**Table of density of states near the Fermi level, bulk modulus and lattice parameter a for crystals of space group Fm-3m**

Listed below are 8 crystals of space group Fm-3m with their density of states near the Fermi level, bulk modulus and lattice parameter a, as obtained from HSE06 calculations in the unnamed plane-wave code.

```
crystal   DOS within 0.2 eV of the Fermi level (states/eV per atom)  bulk modulus (GPa)   a (Å)
TiIr7                                                           0.7              366.31  7.6583
Nb3W                                                            0.9              213.06  6.5001
KBaTa2O6                                                        0.1              205.66  8.0701
TaNb3                                                           1.2              186.81  6.5892
TiPd7                                                           0.6              184.45  7.8034
InAg7                                                           0.2               87.41  8.3444
Mg2Sc6N                                                         0.5               64.93  9.1369
Mg2Sc6C                                                         0.5               63.44  9.2378
```

Of all entries, TaNb3 has the highest density of states near the Fermi level, at 1.2 states/eV per atom, and KBaTa2O6 the lowest, at 0.1 states/eV per atom. A tendency is seen for the lattice parameter a to be smaller where the density of states near the Fermi level is higher. Against this tendency, the lattice parameter a of Mg2Sc6C (9.2378 Å) is larger than that of KBaTa2O6 (8.0701 Å), even though the density of states near the Fermi level of Mg2Sc6C (0.5 states/eV per atom) is higher than that of KBaTa2O6 (0.1 states/eV per atom).